### Crystals of space group Pnnm: lattice parameter b, lattice parameter a and density of states near the Fermi level

The lattice parameter b, lattice parameter a and density of states near the Fermi level listed here for 11 crystals of space group Pnnm are calculated values. We obtained them with r2SCAN in the unnamed plane-wave code.

```
crystal,b (Å),a (Å),DOS within 0.2 eV of the Fermi level (states/eV per atom)
Mo2C,5.24,4.695,0.55
Pt2B,5.63,4.255,0.21
PtSn2,6.51,6.147,0.48
Hf2CN,5.51,5.498,0.27
PtSe2,5.91,5.522,0.50
NbMoN2,5.75,4.957,0.44
PtGe2,6.23,5.768,0.35
VMoN2,5.48,4.851,0.48
TiMoN2,5.55,4.923,0.40
NiSb2,6.31,5.212,0.39
Ta2C,5.51,4.903,0.24
```

Sorting by density of states near the Fermi level does not put the crystals in any recognisable order of lattice parameter a. Averaging the density of states near the Fermi level over the 4 crystals that contain molybdenum gives 0.47 states/eV per atom. The same average over the other crystals gives 0.35 states/eV per atom. The highest density of states near the Fermi level here is that of Mo2C, 0.55 states/eV per atom, and the lowest is that of Pt2B, 0.21 states/eV per atom.